Computed maximum atomic spin moment and Fermi velocity: crystals of two elements

In this example we computed the maximum atomic spin moment and Fermi velocity of 9 crystals of two elements. Every calculation used PBE+D2 and was run in Quantum ESPRESSO 7.5. Before these calculations, the crystal structures had been relaxed with PBEsol.

| crystal | max. spin moment of an atom (μB) | mean Fermi velocity (×10⁵ m/s) |
|---|---|---|
| MnZn3 (Cu3Au type) | 2.7 | 4.969 |
| CoCu2 (CdI2 type) | 1.6 | 3.976 |
| CoAg2 (CdI2 type) | 1.8 | 3.771 |
| CoRh (R-3m) | 1.9 | 3.640 |
| FeCo (CsCl type) | 2.8 | 3.536 |
| FeCo2 (P-3m1) | 2.4 | 3.119 |
| MnNi3 (Cu3Au type) | 3.1 | 2.683 |
| GaNi3 (Cu3Au type) | 0.3 | 2.355 |
| CrN (rock salt) | 2.0 | 2.225 |

Looking down the maximum atomic spin moment column, we found the largest value for MnNi3 (3.1 μB) and the smallest for GaNi3 (0.3 μB). We also compared the maximum atomic spin moment with the Fermi velocity, but in this table the two showed no clear relation.